Calculated formation energy and minimum direct gap of crystals that contain lithium

For 9 crystals that contain lithium, the formation energy and minimum direct gap were calculated with PBEsol using ABINIT 10.8.3, and the results are collected in the following table. Derived from the formula alone, the mean atomic mass is not a calculated result.

```
crystal              formation energy (eV/atom)  minimum direct gap (eV)  mean atomic mass (u)
Li8GeO6 (R-3)                            -1.921                     4.23                  14.9
Li2NbSbO6 (R-3)                          -2.150                     3.25                  32.5
LiAsO3 (R-3c)                            -1.373                     2.39                  26.0
LiCr4SbO8 (I-4m2)                        -1.855                     1.16                  33.2
Li2PbSb2O7 (I4/mmm)                      -1.524                     1.12                  48.0
Li6AsN (P-6m2)                           -0.443                     1.12                  16.3
Li4PCl (R-3m)                            -0.977                     0.64                  15.7
Li2WPbO6 (P4/m)                          -1.645                     0.21                  50.1
LiAgH2 (R-3m)                            -0.072                     0.17                  29.2
```

A tendency can be seen for the formation energy to be lower in crystals whose minimum direct gap is larger. Against this trend, Li6AsN has a larger minimum direct gap than Li2WPbO6 (1.12 eV and 0.21 eV), but a formation energy that is higher, -0.443 eV/atom as opposed to -1.645 eV/atom. With -0.072 eV/atom, LiAgH2 shows the highest formation energy of the set, whereas Li2NbSbO6, at -2.150 eV/atom, shows the lowest formation energy.